Using FLEUR MaX-R8.1, the density of states near the Fermi level and Fermi velocity of 12 crystals that contain scandium were calculated with LDA. The results are set out in the table below. The crystal structures had been relaxed beforehand with another method, r2SCAN. Note the difference in kind: the mean atomic mass comes from the formula, not from the calculations.

```
crystal   structure  DOS within 0.2 eV of the Fermi level (states/eV per atom)  mean Fermi velocity (×10⁵ m/s)  mean atomic mass (u)
ScTa          P-3m1                                                       1.28                           2.150                112.95
LiSc2Pt     Heusler                                                       0.74                           2.282                 72.98
ScVN2          R-3m                                                       0.47                           3.398                 30.98
LiScAuSn      F-43m                                                       0.57                           3.940                 91.89
ScAg      CsCl type                                                       0.89                           4.181                 76.41
ScCu      CsCl type                                                       0.70                           4.758                 54.25
ScAu      CsCl type                                                       0.80                           4.947                120.96
ScH2       fluorite                                                       0.25                           5.426                 15.66
ScInP2       P4/mmm                                                       0.36                           5.436                 55.43
ScNi      CsCl type                                                       0.68                           5.758                 51.82
ScTiN2         R-3m                                                       0.33                           5.762                 30.21
ScHfN2         R-3m                                                       0.23                           8.547                 62.87
```

As a rule, though not always, the crystals whose density of states near the Fermi level is higher are those whose Fermi velocity is lower. Not every pair fits, however. For ScAu and ScVN2 the density of states near the Fermi level is 0.80 states/eV per atom and 0.47 states/eV per atom, and the Fermi velocity is 4.947 ×10⁵ m/s and 3.398 ×10⁵ m/s, so the higher density of states near the Fermi level here goes with the higher Fermi velocity.